**Table of electron affinity, ionisation energy and band gap for films that contain phosphorus**

This table gathers calculated electron affinity, ionisation energy and band gap for 7 films that contain phosphorus. The calculations were done in SIESTA with revPBE. The geometries were not relaxed in this step, but earlier with PBE.

| crystal | crystal structure | film | electron affinity (eV) | ionisation energy (eV) | band gap (eV) |
|---|---|---|---|---|---|
| BaCaGa4P4(11-20) | P-3m1 | 7.9 Å | 2.7 | 2.88 | 0.2 |
| Al4SbAsP2(11-20) | R3m | 4.1 Å | 3.4 | 5.38 | 2.0 |
| Al4GaAs2P3(100) | Imm2 | 4.0 Å | 3.4 | 5.62 | 2.2 |
| Al3GaPN3(11-20) | P3m1 | 6.6 Å | 3.5 | 4.81 | 1.3 |
| Ga3AsP2(010) | Imm2 | 11.8 Å | 3.9 | 4.98 | 1.1 |
| B2PN(11-20) | R3m | 8.7 Å | 4.4 | 4.76 | 0.3 |
| Al2Ga3P5(11-20) | R3m | 5.8 Å | 4.8 | 5.33 | 0.6 |

Crystals with a larger band gap mostly have a higher ionisation energy as well. Not every pair fits. Al3GaPN3(11-20) has a band gap of 1.3 eV and Al2Ga3P5(11-20) one of 0.6 eV, so the band gap of Al3GaPN3(11-20) is larger, but the ionisation energy of Al3GaPN3(11-20) is lower: 4.81 eV, compared with 5.33 eV for Al2Ga3P5(11-20). Al4GaAs2P3(100) has the highest ionisation energy here, 5.62 eV, while BaCaGa4P4(11-20) has the lowest ionisation energy, 2.88 eV.